This table holds calculated band gaps for 18 crystals of space group C2. The method is r2SCAN, and the program is VASP 6.6.1. The geometries come from an earlier relaxation with PBEsol, not from the method used for the values. Mean atomic mass is given for reference. It is determined by the formula, not computed.

```
crystal        band gap (eV)  mean atomic mass (u)
TaNb3P4                 0.00                 72.95
MgGePb2N4               0.15                 70.92
WSnS5                   0.36                 66.12
Zr3HfSi6Ge2             0.00                 63.83
Al2In5N7                0.96                 51.87
HfMoO5                  2.22                 50.63
TiVSi2Ge2               0.00                 50.04
Mg3Zn2CdS6              3.04                 42.37
WSiGe2O8                1.97                 40.43
HfSiGe2O8               5.02                 39.99
Mg3ZnGe4O12             3.04                 31.04
ZrSiO4                  5.44                 30.55
YScAl2N4                1.42                 30.48
Ti2GeO6                 4.34                 29.37
LiAl4Cu3O8              1.55                 27.09
Sc3InSi4O14             4.75                 26.64
Si4C                    0.69                 24.87
NaLiAl2Si4O12           6.34                 19.41
```

The mean atomic mass of WSiGe2O8 is 40.43 u, that of HfSiGe2O8 39.99 u, close to each other. Yet the band gap is 1.97 eV for WSiGe2O8 and 5.02 eV for HfSiGe2O8. Crystals with a higher mean atomic mass mostly have a smaller band gap. Compare HfSiGe2O8 and Si4C. The mean atomic mass of HfSiGe2O8 is higher, 39.99 u against 24.87 u, but its band gap is larger: 5.02 eV against 0.69 eV. Compare Mg3Zn2CdS6 with YScAl2N4 as well. The mean atomic mass is higher for Mg3Zn2CdS6 (42.37 u) than for YScAl2N4 (30.48 u), and still the band gap of Mg3Zn2CdS6 is larger: 3.04 eV against 1.42 eV. Averaged over the 9 crystals that contain oxygen, the band gap is 3.85 eV. Over the remaining ones it is 0.74 eV.